A table of 16 films with (110) faces is given below, with the work function and maximum atomic spin moment of each. These quantities were computed with PBE, and CP2K was used for the calculations.

```json
[
  {"crystal": "Mn3Pt5Re2Sb5(110)", "crystal structure": "–", "film": "11 Å, Re at the surface", "work function (eV)": 4.752, "max. spin moment of an atom (μB)": 4.5},
  {"crystal": "Co3Ir2Si5(110)", "crystal structure": "–", "film": "10 Å, Ir at the surface", "work function (eV)": 4.712, "max. spin moment of an atom (μB)": 0.7},
  {"crystal": "Fe2CoAu(110)", "crystal structure": "Pmmm", "film": "8.7 Å", "work function (eV)": 4.699, "max. spin moment of an atom (μB)": 2.9},
  {"crystal": "Fe(110)", "crystal structure": "–", "film": "8 Å, Fe at the surface", "work function (eV)": 4.681, "max. spin moment of an atom (μB)": 2.8},
  {"crystal": "MnGa(110)", "crystal structure": "P4/mmm", "film": "9.6 Å", "work function (eV)": 4.668, "max. spin moment of an atom (μB)": 3.6},
  {"crystal": "AlFe3(110)", "crystal structure": "Fm-3m", "film": "4.1 Å", "work function (eV)": 4.662, "max. spin moment of an atom (μB)": 2.7},
  {"crystal": "TiTaO4(110)", "crystal structure": "I4_1md", "film": "7.1 Å", "work function (eV)": 4.564, "max. spin moment of an atom (μB)": 0.2},
  {"crystal": "Fe2CoCu(110)", "crystal structure": "Pmmm", "film": "4.2 Å", "work function (eV)": 4.557, "max. spin moment of an atom (μB)": 2.9},
  {"crystal": "AlFe(110)", "crystal structure": "CsCl type", "film": "4.1 Å", "work function (eV)": 4.542, "max. spin moment of an atom (μB)": 2.5},
  {"crystal": "Mn2FeCo(110)", "crystal structure": "F-43m", "film": "4.0 Å", "work function (eV)": 4.410, "max. spin moment of an atom (μB)": 4.2},
  {"crystal": "Fe2CoNi(110)", "crystal structure": "P4/mmm", "film": "4.1 Å", "work function (eV)": 4.361, "max. spin moment of an atom (μB)": 3.0},
  {"crystal": "MnZn2CdO4(110)", "crystal structure": "–", "film": "9 Å, Mn at the surface", "work function (eV)": 4.198, "max. spin moment of an atom (μB)": 4.8},
  {"crystal": "TiCo(110)", "crystal structure": "–", "film": "8 Å, Ti at the surface", "work function (eV)": 4.123, "max. spin moment of an atom (μB)": 0.9},
  {"crystal": "Ti5Al3Si2(110)", "crystal structure": "–", "film": "10 Å, Si at the surface", "work function (eV)": 3.769, "max. spin moment of an atom (μB)": 0.3},
  {"crystal": "Li3Al2Fe3(110)", "crystal structure": "–", "film": "8 Å, Li at the surface", "work function (eV)": 3.437, "max. spin moment of an atom (μB)": 2.5},
  {"crystal": "MnO(110)", "crystal structure": "rock salt", "film": "7.9 Å", "work function (eV)": 3.335, "max. spin moment of an atom (μB)": 5.0}
]
```

The work function does not follow the maximum atomic spin moment in any clear way for the crystals listed here. The 3 crystals that contain titanium have a mean maximum atomic spin moment of 0.5 μB. For the others, a mean of 3.2 μB is found. Of all crystals in the table, MnO(110) has the largest maximum atomic spin moment, 5.0 μB, while TiTaO4(110) has the smallest maximum atomic spin moment, 0.2 μB.